Minimum direct gap and mean nearest-neighbour distance of crystals of two elements

The table below lists minimum direct gap and mean nearest-neighbour distance for 12 crystals of two elements, calculated with TPSS in VASP 6.6.1. Unlike the other columns, mean atomic mass follows from the formula and was not calculated.

```
crystal	structure	minimum direct gap (eV)	mean nearest-neighbour distance (Å)	mean atomic mass (u)
BeO	zinc blende	7.4	1.654	12.5
SiO2	Fd-3m	5.8	1.613	20.0
CsI	CsCl type	4.1	4.040	129.9
NaI	CsCl type	3.0	3.507	74.9
Ta2O5	Cmmm	2.8	1.949	63.1
SrTe	rock salt	2.6	3.358	107.6
Ge3N4	Fd-3m	1.8	1.952	39.1
FeS2	Pnnm	1.4	2.230	40.0
Si3Ge5	P3m1	0.5	2.424	55.9
Si3Sn	R3m	0.4	2.423	50.7
Sn3N4	Fd-3m	0.4	2.137	58.9
RuSi	P2_13	0.3	2.396	64.6
```

Mean nearest-neighbour distance ranges from 1.613 Å for SiO2 to 4.040 Å for CsI. As a rule, mean atomic mass and mean nearest-neighbour distance go up together here: a higher mean atomic mass mostly comes with a larger mean nearest-neighbour distance. Ta2O5 goes against this: its mean atomic mass is higher than that of FeS2 (63.1 u against 40.0 u), yet its mean nearest-neighbour distance is smaller (1.949 Å against 2.230 Å). Sn3N4 and Si3Sn are another exception: Sn3N4 has the higher mean atomic mass (58.9 u against 50.7 u), yet its mean nearest-neighbour distance is smaller (2.137 Å against 2.423 Å).